# Mean nearest-neighbour distance and density across crystals of two elements

The rows hold 15 crystals of two elements. Their mean nearest-neighbour distance and density are calculated values, obtained with TPSS in VASP. Unlike the other values, mean atomic mass is taken directly from the formula.

```
crystal     structure  mean atomic mass (u)  mean nearest-neighbour distance (Å)  density (g/cm³)
Mg2Si    antifluorite                 25.56                               2.7521            1.984
ZrN         NiAs type                 52.62                               2.2974            7.219
MoN          wurtzite                 54.98                               1.9866            7.747
CdO          wurtzite                 64.20                               2.2151            6.344
NiGe        CsCl type                 65.66                               2.5484            8.558
HfB2           P6/mmm                 66.70                               2.0413           11.275
ScRu        CsCl type                 73.01                               2.7643            7.456
NiSb        rock salt                 90.23                               2.6050            8.476
CdSe      zinc blende                 95.69                               2.6852            5.331
SnSe        rock salt                 98.84                               3.0177            5.973
Nb3Pt           Pm-3n                118.45                               2.6702           11.273
SnTe        rock salt                123.16                               3.1944            6.274
CuHg        CsCl type                132.07                               2.7604           13.545
BiSb        rock salt                165.37                               3.1815            8.527
AuW         CsCl type                190.41                               2.7851           19.012
```

Where the mean atomic mass is higher, the mean nearest-neighbour distance is mostly larger too. One exception is HfB2. Its mean atomic mass is higher than that of Mg2Si, 66.70 u against 25.56 u. Yet its mean nearest-neighbour distance is smaller, 2.0413 Å against 2.7521 Å.